# A look at electron affinity, band gap and ionisation energy in films that contain oxygen

Collected below are 12 films that contain oxygen and their electron affinity, band gap and ionisation energy, each value the result of an HSE06@PBE calculation in GPAW. Before these calculations, the crystal structures had been relaxed with r2SCAN.

```
crystal          crystal structure    film  electron affinity (eV)  band gap (eV)  ionisation energy (eV)
Zn2CdO3(100)                Cmc2_1  10.1 Å                     5.3          2.358                     7.7
Al4GeO8(001)                  C2/m  22.8 Å                     3.9          3.992                     7.9
CaMoO4(001)                 I4_1/a  11.3 Å                     3.4          5.194                     8.6
GaInO3(11-20)                  R3c   7.9 Å                     5.3          2.828                     8.1
ZrO2(001)                   P2_1/c   5.2 Å                     2.5          5.827                     8.3
HfSnO4(110)                 I4_1md   4.8 Å                     5.0          4.039                     9.0
YClO(100)                   P4/nmm   3.9 Å                     1.8          6.568                     8.4
BaWO4(001)                  I4_1/a  12.5 Å                     1.7          6.354                     8.1
PbSbAsO6(11-20)               P312   5.2 Å                     3.2          4.693                     7.9
Ta2O5(010)                    Pmmn  19.5 Å                     3.9          2.907                     6.8
HfO2(001)                   P2_1/c   7.9 Å                     2.4          6.074                     8.4
Li3Al2GaO6(010)               C2/m  12.8 Å                     2.1          5.168                     7.3
```

By and large, the larger the band gap, the smaller the electron affinity. Not every pair fits. With a band gap of 5.827 eV, ZrO2(001) is ahead of Li3Al2GaO6(010) at 5.168 eV, but its electron affinity of 2.5 eV is larger than the 2.1 eV of Li3Al2GaO6(010).